# Bulk modulus, elastic constant C11 and Young's modulus for a set of crystals that contain yttrium

This table covers 9 crystals that contain yttrium. The columns give bulk modulus, elastic constant C11 and Young's modulus, calculated with PBEsol using VASP.

\begin{tabular}{lrrrr}
\hline
crystal & structure & bulk modulus (GPa) & C11 (GPa) & Young's modulus (GPa) \\
\hline
Cs2NaYCl6 & Fm-3m & 20.8 & 43 & 29 \\
CaYAsS & P4/mmm & 71.6 & 132 & 120 \\
YAgS2 & R-3m & 77.9 & 141 & 50 \\
YAl3 & Cu3Au type & 81.3 & 165 & 155 \\
YPt3 & Cu3Au type & 196.4 & 284 & 229 \\
KYSn2O6 & P4/mmm & 159.4 & 302 & 225 \\
Y2AlInN4 & R3m & 183.1 & 316 & 241 \\
YScGa2N4 & R-3m & 201.1 & 365 & 196 \\
Y2Sc3N5 & R-3m & 191.3 & 375 & 340 \\
\hline
\end{tabular}

Where the elastic constant C11 is higher, the bulk modulus is usually higher too. One exception involves Y2AlInN4 and YPt3. Of the two, Y2AlInN4 has the higher elastic constant C11, 316 GPa to 284 GPa. Its bulk modulus, at 183.1 GPa, is lower than the 196.4 GPa of YPt3. The bulk modulus ranges from 20.8 GPa for Cs2NaYCl6 to 201.1 GPa for YScGa2N4.

Whether all of these crystals can be made is not shown by the calculations. Some exist only on paper.